The table covers 9 crystals that contain arsenic. Each row gives transverse speed of sound, estimated Vickers hardness and bulk modulus as calculated with MACE-MPA-0, using MACE.

| crystal | structure | transverse speed of sound (km/s) | estimated Vickers hardness (GPa) | bulk modulus (GPa) |
|---|---|---|---|---|
| B3SbAsP | P3m1 | 3.600 | 9.6 | 145 |
| Al2GaAsP2 | Cm | 3.525 | 6.3 | 88 |
| Al3AsP2 | P3m1 | 3.828 | 6.2 | 93 |
| Al3GaInAs2P3 | Pm | 3.179 | 5.6 | 82 |
| AlGa2As3 | Cm | 2.668 | 4.9 | 71 |
| Ga3In2As5 | C2 | 2.206 | 3.8 | 56 |
| In4As3P | I-42m | 2.112 | 3.5 | 57 |
| Al2GaIn3Sb4As2 | Cm | 2.137 | 3.4 | 48 |
| In5SbAs4 | R3m | 1.873 | 2.8 | 48 |

I see a tendency for the bulk modulus to be higher in crystals whose estimated Vickers hardness is higher. Against this tendency, Al2GaAsP2 has a higher estimated Vickers hardness than Al3AsP2 (6.3 GPa against 6.2 GPa) and yet a lower bulk modulus (88 GPa against 93 GPa).